This table contains 9 crystals that contain sulfur. Their effective electron mass and minimum direct gap were not taken from experiment but calculated with LDA (VWN) in FLEUR. The crystal structures used here had been relaxed beforehand with rev-vdW-DF2. The mean atomic mass listed in the table follows from the formula of each crystal rather than from the computed results.

| crystal | structure | electron mass (mₑ) | minimum direct gap (eV) | mean atomic mass (u) |
|---|---|---|---|---|
| Ge2SeS | P2_1/m | 0.24 | 1.0 | 64.07 |
| Ge2SeS | Pmn2_1 | 0.27 | 1.0 | 64.07 |
| Sn2SeS | P2_1/m | 0.19 | 0.8 | 87.11 |
| Ca2SO | P-4m2 | 0.51 | 2.2 | 32.05 |
| MoS2 | P6_3/mmc | 0.60 | 1.7 | 53.36 |
| MgSnS2 | P4mm | 0.35 | 1.1 | 51.78 |
| Sr2Pb2SO3 | Fmm2 | 0.32 | 0.6 | 83.71 |
| HfPtSe2S2 | Pm | 0.52 | 0.6 | 99.27 |
| GeBiSb3S7 | P3m1 | 0.22 | 0.3 | 72.61 |

Crystals with a larger minimum direct gap tend to have a lower mean atomic mass. One deviation is found for Sn2SeS and GeBiSb3S7. The minimum direct gap is 0.8 eV for Sn2SeS and 0.3 eV for GeBiSb3S7, while the mean atomic mass is 87.11 u and 72.61 u, so the mean atomic mass of Sn2SeS is higher despite its larger minimum direct gap. The largest minimum direct gap in the table is found for Ca2SO (2.2 eV), the smallest for GeBiSb3S7 (0.3 eV).